# Crystals that contain platinum: calculated density of states near the Fermi level, density and mean nearest-neighbour distance

The density of states near the Fermi level, density and mean nearest-neighbour distance of 10 crystals that contain platinum are tabulated below. I obtained them from calculations with PBEsol, carried out in GPAW.

```
crystal    structure  DOS within 0.2 eV of the Fermi level (states/eV per atom)  density (g/cm³)  mean nearest-neighbour distance (Å)
MnPt7           Cmmm                                                       1.24           19.916                               2.7172
Cu6PtIr3       P-6m2                                                       0.95           14.818                               2.5679
NiPdPtRu        Pmmm                                                       1.53           14.283                               2.6634
Cu3AgPt2        Amm2                                                       0.37           13.992                               2.6515
PdPtSi         P-62m                                                       0.18           12.800                               2.4399
Cu3Pt           Imm2                                                       0.41           12.775                               2.5577
Mn2Pd5Pt      P4/mmm                                                       1.11           12.120                               2.7231
TaAl2Pt       I4/mmm                                                       0.57           11.483                               2.7926
Al3NiPtIr       P4mm                                                       0.31           11.043                               2.5516
Pt2Te3Se          Cm                                                       0.39           10.234                               2.6255
```

I see a tendency for the density of states near the Fermi level to follow the mean nearest-neighbour distance: where the mean nearest-neighbour distance is larger, the density of states near the Fermi level is mostly higher too. I find that TaAl2Pt and NiPdPtRu break the tendency. TaAl2Pt has the larger mean nearest-neighbour distance (2.7926 Å to 2.6634 Å), while its density of states near the Fermi level, 0.57 states/eV per atom, is lower than that of NiPdPtRu, 1.53 states/eV per atom. Cu3AgPt2 and Cu6PtIr3 do not follow the tendency either. With 2.6515 Å against 2.5679 Å, Cu3AgPt2 has the larger mean nearest-neighbour distance, but its density of states near the Fermi level is lower, at 0.37 states/eV per atom compared with 0.95 states/eV per atom for Cu6PtIr3. I compared NiPdPtRu and Cu3AgPt2: the mean nearest-neighbour distance is 2.6634 Å for NiPdPtRu and 2.6515 Å for Cu3AgPt2, nearly equal, while the density of states near the Fermi level is 1.53 states/eV per atom for NiPdPtRu and 0.37 states/eV per atom for Cu3AgPt2.